Table of density of states near the Fermi level and net spin moment per atom for crystals that contain oxygen

Here we compare 15 crystals that contain oxygen. We calculate their density of states near the Fermi level and net spin moment per atom with WC, using FLEUR MaX-R8.1. All structures here are relaxed beforehand with PBEsol.

| crystal | structure | DOS within 0.2 eV of the Fermi level (states/eV per atom) | net moment per atom (μB) |
|---|---|---|---|
| LaMnO3 | cubic perovskite | 0.242 | 0.69 |
| Sr2ZrRuO6 | I4/m | 0.258 | 0.20 |
| TaRuO4 | Cmmm | 0.640 | 0.05 |
| SrFeCO2 | P4/mmm | 0.364 | 0.33 |
| MoO2 | P4_2/mnm | 0.506 | 0.62 |
| ScFe2BiO6 | C2/m | 0.521 | 0.37 |
| VO2 | P4_2/mnm | 0.509 | 0.32 |
| Ba2CoWO6 | Fm-3m | 0.468 | 0.30 |
| Ce3InO | Pm-3m | 2.441 | 0.27 |
| CrAs2O6 | P-31m | 0.362 | 0.31 |
| TiTaO4 | Cmmm | 0.577 | 0.07 |
| Ba2TiRuO6 | P4/mmm | 0.400 | 0.00 |
| LaFe2BiO6 | P4/mmm | 0.506 | 0.56 |
| MnCoAg2O4 | I-4m2 | 0.681 | 0.72 |
| TiFeO3 | R3c | 0.406 | 0.80 |

Of all entries, TiFeO3 shows the largest net spin moment per atom (0.80 μB), while Ba2TiRuO6 shows the smallest net spin moment per atom (0.00 μB). Across the table, the density of states near the Fermi level and the net spin moment per atom vary without a clear pattern between them. For Ba2TiRuO6 and TiFeO3, the density of states near the Fermi level is almost equal at 0.400 states/eV per atom and 0.406 states/eV per atom, whereas the net spin moment per atom comes to 0.00 μB and 0.80 μB.